The 11 crystals that contain tin in the table come with their density of states near the Fermi level and Fermi velocity. These are LDA (VWN) results from FLEUR. The crystal structures were relaxed beforehand with PBEsol. Mean atomic masses were not calculated. They were taken from the formulas.

```
crystal,structure,DOS within 0.2 eV of the Fermi level (states/eV per atom),mean atomic mass (u),mean Fermi velocity (×10⁵ m/s)
Co2AuSn,P4/mmm,0.9,108.39,1.887
FeOs2Sn,Heusler,1.1,138.75,2.706
TaSn,P6_3/mmc,1.1,149.83,2.960
CoCuAgSn,F-43m,0.7,87.26,4.544
ZrSnS2,R-3m,0.6,68.51,5.433
Ni2PtSn,Heusler,0.6,107.79,5.804
PtSn2,fluorite,0.4,144.17,8.832
CuSn,P4/nmm,0.4,91.13,9.114
CuPdSn2,P-3m1,0.3,101.85,10.145
GeSn,I-4m2,0.4,95.67,12.444
SnP,I4mm,0.2,74.84,13.566
```

The density of states near the Fermi level and the Fermi velocity tend to move in opposite directions. TaSn breaks the pattern when set beside Co2AuSn. Its density of states near the Fermi level is higher (1.1 states/eV per atom against 0.9 states/eV per atom). Its Fermi velocity, however, is higher (2.960 ×10⁵ m/s against 1.887 ×10⁵ m/s).